We calculated density, band gap and mean nearest-neighbour distance for 7 crystals that contain aluminium with optB88-vdW in CP2K, and the results are collected in the table below. The average atomic mass needs no calculation of this kind, since the formula fixes it.

```
crystal      structure  density (g/cm³)  band gap (eV)  mean nearest-neighbour distance (Å)  mean atomic mass (u)
LiAlS2           I-42d            2.061          3.639                                2.307                  24.5
Y2AlN3            Immm            5.280          0.711                                2.244                  41.1
Al3Ga3As4P2         Cm            3.956          0.873                                2.430                  54.3
Y6AlGaC2         Fm-3m            4.724          0.000                                2.633                  65.4
AlB7Sb8           Pmm2            4.465          0.263                                2.211                  67.3
TiAlIrW          F-43m           12.500          0.000                                2.689                 112.7
Sc2AlBi3         P-6m2            7.269          0.000                                3.025                 124.0
```

In most cases a larger band gap goes along with a lower mean atomic mass. Al3Ga3As4P2 and Y2AlN3 are a case where it does not hold. Al3Ga3As4P2 has 0.873 eV for band gap and Y2AlN3 has 0.711 eV, yet the mean atomic mass of Al3Ga3As4P2 is higher, at 54.3 u against 41.1 u.